**Calculation results for crystals that contain aluminium, isotopically pure lattice thermal conductivity at 300 K, linear thermal expansion coefficient at 300 K, entropy at 298 K and density**

Calculations with PET-OMAD-S in UPET gave the isotopically pure lattice thermal conductivity at 300 K, linear thermal expansion coefficient at 300 K, entropy at 298 K and density of 7 crystals that contain aluminium. These values are collected in the table.

\begin{tabular}{lrrrrr}
\hline
crystal & structure & lattice thermal conductivity at 300 K, single isotopes (W/(m K)) & linear thermal expansion at 300 K (×10⁻⁶/K) & entropy at 298 K (J/(K·mol of atoms)) & density (g/cm³) \\
\hline
Al2GaN3 & I-4m2 & 115 & 3.50 & 12.7 & 4.253 \\
AlB3N4 & P-43m & 141 & 2.78 & 5.7 & 3.439 \\
Al2InSbP2 & I-4m2 & 23 & 4.85 & 29.3 & 3.946 \\
AlIn2Sb3 & Imm2 & 10 & 6.21 & 40.6 & 5.282 \\
InAlN2 & R-3m & 11 & 12.17 & 17.4 & 6.794 \\
AlIn3P4 & P-43m & 31 & 3.70 & 29.8 & 4.275 \\
AlN & R3m & 216 & 3.34 & 10.3 & 3.245 \\
\hline
\end{tabular}

Crystals with a higher isotopically pure lattice thermal conductivity at 300 K mostly have a lower entropy at 298 K. AlIn3P4 and InAlN2 break the tendency. With 31 W/(m K), the isotopically pure lattice thermal conductivity at 300 K of AlIn3P4 is higher than the 11 W/(m K) of InAlN2. Its entropy at 298 K, 29.8 J/(K·mol of atoms), is higher than the 17.4 J/(K·mol of atoms) of InAlN2.